Maximum shift of a host atom, defect formation energy and outward shift of the neighbours of point defects in crystals that contain bismuth

Values of maximum shift of a host atom, defect formation energy and outward shift of the neighbours are given for 7 point defects in crystals that contain bismuth. All were obtained from PET-MAD-S 1.6+D3(BJ) calculations performed with UPET 0.3.1.

| crystal | crystal structure | defect | max. shift of a host atom (Å) | defect formation energy (eV) | mean outward shift of neighbours (Å) |
|---|---|---|---|---|---|
| BiSbTe2Se | R3m | Te vacancy (next to 3 Bi), cell of 34 atoms | 0.278 | 1.77 | −0.2 |
| Bi2Sb2Te5S | Cm | Sb vacancy (site 1 of 2), cell of 29 atoms | 0.205 | 2.01 | 0.0 |
| Bi2Se3 | Pnma | Bi-on-Se antisite (site 2 of 3), cell of 40 atoms | 0.168 | 1.07 | 0.1 |
| BiSbTe3 | R3m | Sb vacancy, cell of 34 atoms | 0.160 | 1.33 | 0.0 |
| BiSbSe3 | R3m | Bi-on-Sb antisite, −0.5% biaxial strain in the (0001) plane, cell of 35 atoms | 0.096 | −0.44 | 0.1 |
| BiSb | R3m | Sb-on-Bi antisite, cell of 32 atoms | 0.075 | 0.10 | 0.0 |
| BiSb3Te5Se | R3m | Te-on-Sb antisite (site 1 of 3), cell of 30 atoms | 0.034 | 0.98 | 0.0 |

Crystals with a larger maximum shift of a host atom generally have a higher defect formation energy as well. The Bi-on-Sb antisite in BiSbSe3 and the Te-on-Sb antisite in BiSb3Te5Se are one exception. The Bi-on-Sb antisite in BiSbSe3 has the larger maximum shift of a host atom of the two, 0.096 Å compared with 0.034 Å, while its defect formation energy, −0.44 eV, is lower than that of the Te-on-Sb antisite in BiSb3Te5Se, 0.98 eV. The mean defect formation energy is 1.52 eV for the 4 crystals that contain tellurium and 0.24 eV for the rest. Of the crystals listed, the Sb vacancy in Bi2Sb2Te5S has the highest defect formation energy (2.01 eV) and the Bi-on-Sb antisite in BiSbSe3 the lowest (−0.44 eV). Only neutral defects are treated, and the energies assume that atoms are exchanged with the pure elements.